# Ruthenium vacancies: outward shift of the neighbours and density of states near the Fermi level

To get a feel for how such data can be read, we start from a table of 9 ruthenium vacancies. Their outward shift of the neighbours and density of states near the Fermi level were calculated with PBEsol in VASP 6.6.1.

```
crystal   crystal structure                                                                 defect  mean outward shift of neighbours (Å)  DOS within 0.4 eV of the Fermi level (states/eV per atom)
RuSi              CsCl type                                           Ru vacancy, cell of 31 atoms                                -0.117                                                        0.2
NbAlCuRu               Pmmm                                           Ru vacancy, cell of 31 atoms                                -0.077                                                        0.6
Ga2RhRu             Heusler                                           Ru vacancy, cell of 31 atoms                                -0.033                                                        0.3
GaRu                 P4/mmm  Ru vacancy, −1.5% biaxial strain in the (001) plane, cell of 31 atoms                                -0.030                                                        0.8
AlGaRu2              P4/mmm                                           Ru vacancy, cell of 31 atoms                                -0.015                                                        0.7
Al6CuRu5               Cmmm                             Ru vacancy (site 1 of 3), cell of 23 atoms                                -0.011                                                        0.5
NbIrRu2              P4/mmm                                           Ru vacancy, cell of 31 atoms                                -0.004                                                        0.9
YRu3B2               P6/mmm                                           Ru vacancy, cell of 35 atoms                                 0.003                                                        0.6
Ru                      fcc                                           Ru vacancy, cell of 26 atoms                                 0.027                                                        1.1
```

There is a clear trend between the density of states near the Fermi level and the outward shift of the neighbours. On the whole, the crystals with a higher density of states near the Fermi level also show a larger outward shift of the neighbours. An exception can be found in the Ru vacancy in GaRu and the Ru vacancy in YRu3B2. With 0.8 states/eV per atom, the Ru vacancy in GaRu has a higher density of states near the Fermi level than the Ru vacancy in YRu3B2 with 0.6 states/eV per atom, yet its outward shift of the neighbours (-0.030 Å) is smaller than the outward shift of the neighbours of the Ru vacancy in YRu3B2 (0.003 Å). Reading down the column, we find that the density of states near the Fermi level is highest for the Ru vacancy in Ru, at 1.1 states/eV per atom, and lowest for the Ru vacancy in RuSi, at 0.2 states/eV per atom.